We calculated the ionisation energy, electron affinity and minimum direct gap of 11 films that contain boron. The method was HSE06, and the program was VASP 6.6.1. Before these calculations, all structures had been relaxed with PBE.

<table>
<tr><th>crystal</th><th>crystal structure</th><th>film</th><th>ionisation energy (eV)</th><th>electron affinity (eV)</th><th>minimum direct gap (eV)</th></tr>
<tr><td>B6As2PN3(10-10)</td><td>P31m</td><td>13.4 Å</td><td>4.5</td><td>3.572</td><td>1.15</td></tr>
<tr><td>Al5B5Sb2As8(11-20)</td><td>–</td><td>9 Å, Sb at the surface</td><td>5.2</td><td>4.134</td><td>1.42</td></tr>
<tr><td>B2SbP(110)</td><td>–</td><td>8 Å, P at the surface</td><td>5.2</td><td>4.466</td><td>0.98</td></tr>
<tr><td>Al5B5As8P2(11-20)</td><td>–</td><td>9 Å, P at the surface</td><td>5.4</td><td>4.373</td><td>1.53</td></tr>
<tr><td>B2Te5(100)</td><td>I4/m</td><td>16.0 Å</td><td>5.4</td><td>4.272</td><td>1.30</td></tr>
<tr><td>AlBSbAs(11-20)</td><td>R3m</td><td>3.9 Å</td><td>5.7</td><td>3.752</td><td>2.01</td></tr>
<tr><td>AlGa2B2P5(11-20)</td><td>R3m</td><td>7.2 Å</td><td>5.8</td><td>4.095</td><td>1.86</td></tr>
<tr><td>Al2BAs3(11-20)</td><td>P3m1</td><td>3.8 Å</td><td>5.9</td><td>3.629</td><td>2.32</td></tr>
<tr><td>BP(110)</td><td>zinc blende</td><td>9.6 Å</td><td>6.1</td><td>4.754</td><td>2.38</td></tr>
<tr><td>B6P(0001)</td><td>R-3m</td><td>7.9 Å</td><td>6.1</td><td>3.833</td><td>2.29</td></tr>
<tr><td>AlB3N4(11-20)</td><td>P3m1</td><td>5.4 Å</td><td>6.3</td><td>2.639</td><td>3.83</td></tr>
</table>

The ionisation energy of AlB3N4(11-20) is the highest in this set, at 6.3 eV. At the other end, B6As2PN3(10-10) has an ionisation energy of 4.5 eV. There is a tendency for minimum direct gap and ionisation energy to move in the same direction. Crystals with a larger minimum direct gap mostly show a higher ionisation energy. Compare B6As2PN3(10-10) with B2SbP(110). The minimum direct gap is 1.15 eV for B6As2PN3(10-10) and 0.98 eV for B2SbP(110). The ionisation energy, however, is 4.5 eV for B6As2PN3(10-10) and 5.2 eV for B2SbP(110), so that of B6As2PN3(10-10) is lower. Of the crystals listed, 5 contain arsenic. These have a mean ionisation energy of 5.3 eV, compared with 5.8 eV for the remainder.